### Table of crystals that contain selenium with mean nearest-neighbour distance, band gap and formation energy

The table below lists the mean nearest-neighbour distance, band gap and formation energy of 21 crystals that contain selenium, all calculated with r2SCAN in VASP 6.6.1.

```json
[
  {"crystal": "Ga2TeSe", "structure": "P4/mmm", "mean nearest-neighbour distance (Å)": 3.0215, "band gap (eV)": 0.00, "formation energy (eV/atom)": 0.073},
  {"crystal": "VGaSe2", "structure": "R-3m", "mean nearest-neighbour distance (Å)": 2.5722, "band gap (eV)": 0.00, "formation energy (eV/atom)": -0.483},
  {"crystal": "Sn4SeS3", "structure": "Pmmm", "mean nearest-neighbour distance (Å)": 2.9120, "band gap (eV)": 0.00, "formation energy (eV/atom)": -0.392},
  {"crystal": "AgAu3Se2", "structure": "R-3m", "mean nearest-neighbour distance (Å)": 2.7189, "band gap (eV)": 0.00, "formation energy (eV/atom)": 0.073},
  {"crystal": "FeCu3Se2S2", "structure": "Cmm2", "mean nearest-neighbour distance (Å)": 2.2784, "band gap (eV)": 0.00, "formation energy (eV/atom)": -0.343},
  {"crystal": "Au2HgSiSe4", "structure": "I-42m", "mean nearest-neighbour distance (Å)": 2.4345, "band gap (eV)": 0.00, "formation energy (eV/atom)": -0.159},
  {"crystal": "ZnHgSeS", "structure": "P4/mmm", "mean nearest-neighbour distance (Å)": 2.7117, "band gap (eV)": 0.00, "formation energy (eV/atom)": -0.258},
  {"crystal": "PtSe", "structure": "P4_2/mmc", "mean nearest-neighbour distance (Å)": 2.4400, "band gap (eV)": 0.16, "formation energy (eV/atom)": -0.375},
  {"crystal": "Zn3Pb3Te5Se", "structure": "P3m1", "mean nearest-neighbour distance (Å)": 2.7841, "band gap (eV)": 0.17, "formation energy (eV/atom)": -0.430},
  {"crystal": "GeBi2Te2Se2", "structure": "Imm2", "mean nearest-neighbour distance (Å)": 2.7576, "band gap (eV)": 0.19, "formation energy (eV/atom)": -0.150},
  {"crystal": "TiSn3Se8", "structure": "R-3m", "mean nearest-neighbour distance (Å)": 2.6485, "band gap (eV)": 0.19, "formation energy (eV/atom)": -0.594},
  {"crystal": "Mn5HgSe2S4", "structure": "P3m1", "mean nearest-neighbour distance (Å)": 2.4646, "band gap (eV)": 0.35, "formation energy (eV/atom)": -0.860},
  {"crystal": "Cd3Te2Se", "structure": "C222", "mean nearest-neighbour distance (Å)": 2.7866, "band gap (eV)": 0.39, "formation energy (eV/atom)": -0.518},
  {"crystal": "InAgTeSe", "structure": "I2_12_12_1", "mean nearest-neighbour distance (Å)": 2.6835, "band gap (eV)": 0.44, "formation energy (eV/atom)": -0.444},
  {"crystal": "Cd4TeSe3", "structure": "P3m1", "mean nearest-neighbour distance (Å)": 2.6797, "band gap (eV)": 0.55, "formation energy (eV/atom)": -0.691},
  {"crystal": "Pb8Se5S3", "structure": "Pmmm", "mean nearest-neighbour distance (Å)": 3.0349, "band gap (eV)": 0.59, "formation energy (eV/atom)": -0.669},
  {"crystal": "Zn2CdSnTe2Se2", "structure": "Cmm2", "mean nearest-neighbour distance (Å)": 2.6242, "band gap (eV)": 0.64, "formation energy (eV/atom)": -0.469},
  {"crystal": "Zn5PbSe6", "structure": "P3m1", "mean nearest-neighbour distance (Å)": 2.4912, "band gap (eV)": 0.75, "formation energy (eV/atom)": -0.749},
  {"crystal": "Sc2Se3", "structure": "Immm", "mean nearest-neighbour distance (Å)": 2.6909, "band gap (eV)": 1.00, "formation energy (eV/atom)": -1.953},
  {"crystal": "Ga4SiGeSe2", "structure": "I-4", "mean nearest-neighbour distance (Å)": 2.4343, "band gap (eV)": 1.15, "formation energy (eV/atom)": -0.329},
  {"crystal": "ScTlSe2", "structure": "I4/mcm", "mean nearest-neighbour distance (Å)": 2.8156, "band gap (eV)": 1.64, "formation energy (eV/atom)": -1.282}
]
```

On the whole, formation energy and band gap move in opposite directions here. Where the formation energy is higher, the band gap is usually smaller. Compare Ga4SiGeSe2 with TiSn3Se8. Although Ga4SiGeSe2 has the higher formation energy, −0.329 eV/atom against −0.594 eV/atom, its band gap of 1.15 eV is larger than that of TiSn3Se8, 0.19 eV.